Calculated values of maximum shift of a host atom and defect formation energy for carbon interstitials

Using SevenNet-0 in SevenNet 0.13.0, we calculate the maximum shift of a host atom and defect formation energy for each of 17 carbon interstitials. The table shows the values.

```
crystal    crystal structure                                                                       defect  max. shift of a host atom (Å)  defect formation energy (eV)
C                    diamond                                             C interstitial, cell of 55 atoms                           0.61                         6.527
SiC                     Imm2      C interstitial, −3% biaxial strain in the (110) plane, cell of 33 atoms                           0.62                         4.372
ScN                rock salt                                             C interstitial, cell of 55 atoms                           0.58                         3.714
MoN                   P6_3mc                                             C interstitial, cell of 33 atoms                           0.94                         3.513
ScBC                P6_3/mmc                                             C interstitial, cell of 25 atoms                           0.66                         2.919
MnPt8                 I4/mmm                                             C interstitial, cell of 28 atoms                           0.17                         1.599
NbMoN2                 P-6m2                                             C interstitial, cell of 37 atoms                           0.63                         1.493
Ti2GeC              P6_3/mmc                                             C interstitial, cell of 33 atoms                           0.22                         1.471
YB6                    Pm-3m                                             C interstitial, cell of 29 atoms                           0.72                         1.193
TiNbAlC                P-3m1                                             C interstitial, cell of 33 atoms                           0.16                         1.035
HfSiC2                   R3m  C interstitial, +2.25% biaxial strain in the (0001) plane, cell of 29 atoms                           0.56                         1.028
Y2AlGaNi8               Cmmm                                             C interstitial, cell of 37 atoms                           0.46                         0.980
IrMo                    R-3m                                             C interstitial, cell of 33 atoms                           0.19                         0.791
SrCa3             Cu3Au type                                             C interstitial, cell of 33 atoms                           0.27                         0.504
Fe3N                  P6_322                                             C interstitial, cell of 25 atoms                           0.14                         0.097
SrRh2            cubic Laves                                             C interstitial, cell of 25 atoms                           0.20                        -0.573
Hf3N2                   R-3m                                             C interstitial, cell of 36 atoms                           0.06                        -1.711
```

Crystals with a higher defect formation energy mostly have a larger maximum shift of a host atom as well. The tendency does not hold for the C interstitial in ScN and the C interstitial in YB6. Although the C interstitial in ScN has the higher defect formation energy of the two, 3.714 eV against 1.193 eV, its maximum shift of a host atom of 0.58 Å is smaller than the 0.72 Å of the C interstitial in YB6.

The comparison of the C interstitial in MnPt8 with the C interstitial in HfSiC2 gives a further exception. Although the C interstitial in MnPt8 has the higher defect formation energy, with 1.599 eV against 1.028 eV, its maximum shift of a host atom (0.17 Å) is smaller than the value for the C interstitial in HfSiC2 (0.56 Å). The C interstitial in NbMoN2 and the C interstitial in Ti2GeC have nearly the same defect formation energy (1.493 eV and 1.471 eV), but clearly different values of maximum shift of a host atom: 0.63 Å and 0.22 Å. The maximum shift of a host atom is largest for the C interstitial in MoN, at 0.94 Å, and smallest for the C interstitial in Hf3N2, at 0.06 Å. Each defect is neutral, and its energy counts atoms exchanged with the pure elements.